# The minimum direct gap, electron affinity, ionisation energy and surface energy of films with (001) faces

Here we collect calculated values of the minimum direct gap, electron affinity, ionisation energy and surface energy for 10 films with (001) faces. Every value comes from r2SCAN calculations run in GPAW.

```
crystal       crystal structure    film  minimum direct gap (eV)  electron affinity (eV)  ionisation energy (eV)  surface energy (J/m²)
YN(001)               rock salt  22.1 Å                      0.6                   2.786                     3.3                  1.142
SnSe(001)             rock salt   6.0 Å                      1.2                   3.204                     4.4                  0.085
PbSe(001)             rock salt  12.4 Å                      1.3                   3.285                     4.6                  0.202
Li4PH(001)               I4_1/a   6.0 Å                      2.1                   1.544                     3.5                  0.710
CsI3(001)                  Pnma   5.0 Å                      2.3                   4.000                     6.3                  0.088
MgInBr3(001)               Pnma  22.7 Å                      2.6                   3.595                     5.9                  0.074
AgCl(001)             rock salt   8.2 Å                      3.0                   4.071                     5.7                  0.229
LiH(001)              rock salt  10.1 Å                      3.5                   1.435                     4.3                  0.363
CsClO4(001)               F-43m  12.1 Å                      6.4                   1.027                     7.4                  0.073
CaSO4(001)                 Cmcm  14.0 Å                      7.0                   1.072                     7.5                  0.425
```

The ionisation energy and the minimum direct gap tend to rise together: a higher ionisation energy mostly goes with a larger minimum direct gap. Compare CsI3(001) with LiH(001). The ionisation energy is 6.3 eV for CsI3(001) and 4.3 eV for LiH(001), so CsI3(001) has the higher ionisation energy, but its minimum direct gap is smaller: 2.3 eV against 3.5 eV. The largest minimum direct gap in the table belongs to CaSO4(001), at 7.0 eV, and the smallest to YN(001), at 0.6 eV.